# Table of longitudinal speed of sound and mean nearest-neighbour distance for crystals that contain gallium

The table covers 19 crystals that contain gallium. For each one it lists the longitudinal speed of sound and mean nearest-neighbour distance, as calculated in the unnamed plane-wave code with PBE.

```
crystal,structure,longitudinal speed of sound (km/s),mean nearest-neighbour distance (Å)
GaAlAs2,P-4m2,5.214,2.4817
AlGa4InN6,Cm,7.140,1.9540
Ga5InAs3P3,P31m,5.055,2.4366
GaInO3,R32,6.287,2.0542
CaAlGa3O7,P1,6.283,1.8550
YAlGa4N6,Cm,7.048,1.9573
AlGaO3,R32,8.431,1.9132
Ga3As2P,I-4m2,5.120,2.4429
Sc3Ga2N5,Immm,7.907,2.1710
Ga3InN4,P3m1,6.564,1.9849
Ga2In2AsP3,Cmm2,4.957,2.4660
GaIn3N4,P-43m,5.694,2.0671
GaIn4As5,I-4m2,4.039,2.6295
ScGa2N3,Cm,7.062,1.9880
ScGaO3,R32,7.651,2.0118
GaAlN2,Pmn2_1,8.477,1.9157
LaGaBi2O6,R3,4.180,2.1375
GaP,zinc blende,6.018,2.3842
ScAl2GaIn2N6,Cm,6.924,1.9851
```

The largest mean nearest-neighbour distance in the table belongs to GaIn4As5, at 2.6295 Å, and the smallest to CaAlGa3O7, at 1.8550 Å. A larger mean nearest-neighbour distance usually goes with a lower longitudinal speed of sound in this table. This is a tendency, and it has exceptions. Sc3Ga2N5 and CaAlGa3O7 run against this: Sc3Ga2N5 has the larger mean nearest-neighbour distance (2.1710 Å against 1.8550 Å), yet its longitudinal speed of sound is higher (7.907 km/s against 6.283 km/s).